## Work function, net spin moment per atom and density of states near the Fermi level of films that contain cobalt

This table covers 9 films that contain cobalt. For each crystal it gives the work function, net spin moment per atom and density of states near the Fermi level. The values come from calculations with PBE in SIESTA 5.4.2. Before these calculations, all structures were relaxed with PBEsol.

```
crystal         crystal structure    film  work function (eV)  net moment per atom (μB)  DOS within 0.2 eV of the Fermi level (states/eV per atom)
Co2PtIr(100)                I-4m2   3.7 Å                4.69                      1.18                                                      1.543
Co3Ge2(11-20)               P-6m2   3.9 Å                4.59                      0.60                                                      1.248
CoPd(11-20)                  R-3m   9.2 Å                4.16                      1.08                                                      1.230
FeCo(10-10)                  R-3m   5.0 Å                4.13                      2.23                                                      1.230
FeCoNi(110)                  I4mm   8.7 Å                4.31                      1.70                                                      1.090
AlFe2Co(110)               P4/mmm   5.7 Å                4.43                      1.58                                                      1.040
Fe2CoPd(110)               P4/mmm   3.8 Å                4.35                      2.00                                                      0.860
Mn2CoO3(001)                 Immm  13.4 Å                3.39                      1.96                                                      0.637
Co2Pd4Si3(010)               Amm2  10.3 Å                4.63                      0.15                                                      0.636
```

The net spin moment per atom ranges from 0.15 μB for Co2Pd4Si3(010) to 2.23 μB for FeCo(10-10). Crystals with a larger net spin moment per atom mostly have a smaller work function. Compare Co2PtIr(100) with Co3Ge2(11-20). Co2PtIr(100) has a net spin moment per atom of 1.18 μB, Co3Ge2(11-20) one of 0.60 μB. Still, Co2PtIr(100) has a larger work function, with 4.69 eV against 4.59 eV. Split the table into two groups. The 4 crystals that contain iron have a mean net spin moment per atom of 1.88 μB. The rest have a mean of 0.99 μB.